# Mean nearest-neighbour distance and Young's modulus calculated for crystals of space group P2/m

For 14 crystals of space group P2/m, the mean nearest-neighbour distance and Young's modulus were calculated with PET-OMat-S, using UPET. The results are given in the table below. The mean atomic mass is taken from the formula of each crystal and was not calculated.

| crystal | mean atomic mass (u) | mean nearest-neighbour distance (Å) | Young's modulus (GPa) |
|---|---|---|---|
| Sc7GaN8 | 31.03 | 2.2298 | 322.6 |
| LiNiSe2S2 | 47.95 | 2.2995 | 50.5 |
| MnFe2Ni3 | 57.12 | 2.4954 | 169.2 |
| YScGa2N4 | 41.17 | 2.2126 | 151.7 |
| Fe7Co6Ni | 57.37 | 2.4571 | 161.7 |
| YScAl2N4 | 30.48 | 2.1566 | 282.1 |
| ScAl2InN4 | 33.72 | 2.1223 | 323.2 |
| NbV3O8 | 31.14 | 1.9319 | 239.3 |
| AlNiCu2 | 53.19 | 2.5023 | 141.9 |
| Zr2Hf3CrN6 | 71.16 | 2.2116 | 330.7 |
| MnCoSb4 | 100.15 | 2.5767 | 130.8 |
| YScIn2N4 | 52.44 | 2.3284 | 217.2 |
| NaCrTeS4 | 47.26 | 2.5307 | 47.0 |
| TiTa2VSi4 | 71.63 | 2.5021 | 123.8 |

In most cases, a larger mean nearest-neighbour distance goes together with a lower Young's modulus. Comparing MnFe2Ni3 with LiNiSe2S2 shows an exception. The mean nearest-neighbour distance of MnFe2Ni3 is larger (2.4954 Å against 2.2995 Å), while its Young's modulus is higher (169.2 GPa against 50.5 GPa). The Young's modulus ranges from 47.0 GPa for NaCrTeS4 to 330.7 GPa for Zr2Hf3CrN6.